Point defects in crystals that contain bismuth: maximum shift of a host atom and defect formation energy

In this example we look at 11 point defects in crystals that contain bismuth. For each of them the table gives the maximum shift of a host atom and defect formation energy, all calculated with r2SCAN+D3(BJ) using VASP.

| crystal | crystal structure | defect | max. shift of a host atom (Å) | defect formation energy (eV) |
|---|---|---|---|---|
| NaBiAsBr | R3m | Bi vacancy, cell of 27 atoms | 0.09 | 3.0 |
| Bi2Sb2Te3S3 | R3m | Te-on-S antisite (site 3 of 3), cell of 30 atoms | 0.13 | 0.3 |
| Bi4Te3S3 | R3m | Te-on-Bi antisite (site 3 of 4), cell of 30 atoms | 0.15 | 1.9 |
| Bi3Sb3Se4S2 | P3m1 | Sb-on-Se antisite (site 2 of 4), cell of 36 atoms | 0.15 | 1.2 |
| Bi3SbTe4Se2 | R3m | Se vacancy (site 2 of 2), cell of 29 atoms | 0.16 | 1.9 |
| BiSe | P-3m1 | Se vacancy (site 1 of 3), cell of 35 atoms | 0.22 | 2.0 |
| PdBi2 | I4/mmm | Bi-on-Pd antisite, cell of 27 atoms | 0.25 | 2.6 |
| BiI | C2/m | I vacancy (site 2 of 2), cell of 23 atoms | 0.35 | 1.2 |
| BiSb3Te3Se3 | R3m | Se vacancy (next to 6 Sb), cell of 29 atoms | 0.40 | 2.0 |
| PbBi4Te7 | P-3m1 | Pb interstitial, cell of 37 atoms | 0.51 | 1.5 |
| BiSeI | Pnma | Se interstitial, cell of 25 atoms | 0.75 | 1.5 |

For these crystals, the defect formation energy varies without any clear link to the maximum shift of a host atom. If we sort the table by maximum shift of a host atom, the Se interstitial in BiSeI comes out on top with 0.75 Å, and the Bi vacancy in NaBiAsBr sits at the bottom with 0.09 Å. The mean maximum shift of a host atom is 0.14 Å for the 3 crystals that contain sulfur and 0.34 Å for the crystals that remain. All defects here are neutral, and their energies refer to atoms exchanged with the pure elements.